Using VASP at the PBEsol level, we obtain the elastic constant C11 and Young's modulus for 10 crystals of three elements. The table below summarizes them.

| crystal | C11 (GPa) | Young's modulus (GPa) |
|---|---|---|
| NaCdP (P6_3mc) | 98.60 | 42 |
| Al4AsP3 (P-4m2) | 151.41 | 113 |
| Lu2ZnS4 (spinel) | 111.96 | 86 |
| Tl2WCl6 (Fm-3m) | 28.96 | 23 |
| TlGeI3 (cubic perovskite) | 55.38 | 31 |
| SnSiO4 (I4_1/amd) | 367.87 | 236 |
| BaHF (half-Heusler) | 73.12 | 60 |
| Be3CdTe4 (P-43m) | 82.09 | 72 |
| Cd2Sb2O7 (Fd-3m) | 277.87 | 220 |
| Cu2PtRh (I4/mmm) | 298.90 | 179 |

As a rule, though not without exception, the crystals with the higher elastic constant C11 also show the higher Young's modulus. One exception concerns NaCdP and BaHF: NaCdP has the higher elastic constant C11, 98.60 GPa compared with 73.12 GPa, but its Young's modulus, 42 GPa, is lower than the 60 GPa of BaHF. Among these crystals, SnSiO4 has the highest Young's modulus, 236 GPa, and Tl2WCl6 the lowest, 23 GPa.